### Calculated maximum shift of a host atom and gap between filled and empty levels of point defects in crystals that contain lead

Below are the maximum shift of a host atom and gap between filled and empty levels of 12 point defects in crystals that contain lead. All values were calculated at the PBE level with VASP 6.6.1.

```
crystal       crystal structure                                               defect  max. shift of a host atom (Å)  gap between filled and empty levels (eV)
PbS                   rock salt                          S vacancy, cell of 31 atoms                          0.055                                       0.0
Zn3Sn2PbP6                P-4m2                     P interstitial, cell of 25 atoms                          1.671                                       0.0
Sn4Pb2Se3S3                  Pm           Sn vacancy (site 4 of 4), cell of 23 atoms                          0.230                                       0.0
NbAlPb2O6                P4/mmm  O vacancy (next to 1 Al and 1 Nb), cell of 29 atoms                          0.133                                       0.0
SnPbTeS                     R3m                         Sn vacancy, cell of 27 atoms                          0.296                                       0.0
PbSb2O6                   P-31m                     H interstitial, cell of 28 atoms                          0.268                                       0.0
SnPbTeSe                    R3m                         Sn vacancy, cell of 27 atoms                          0.165                                       0.0
SnPbSe2                  P4/nmm                  Sn-on-Pb antisite, cell of 32 atoms                          0.108                                       0.1
PbTe                  rock salt                     O interstitial, cell of 33 atoms                          0.709                                       0.7
HfTiPb2O6                  Pmm2           O vacancy (next to 2 Hf), cell of 29 atoms                          0.138                                       0.7
Mg4SnPbO8                 F-43m  O vacancy (next to 3 Mg and 1 Pb), cell of 27 atoms                          0.267                                       0.9
Ti2Pb4Sb2O13               Imm2            O vacancy (site 5 of 7), cell of 41 atoms                          0.362                                       1.0
```

The maximum shift of a host atom ranges from 0.055 Å for the S vacancy in PbS to 1.671 Å for the P interstitial in Zn3Sn2PbP6. The maximum shift of a host atom and the gap between filled and empty levels vary largely independently of each other in these data.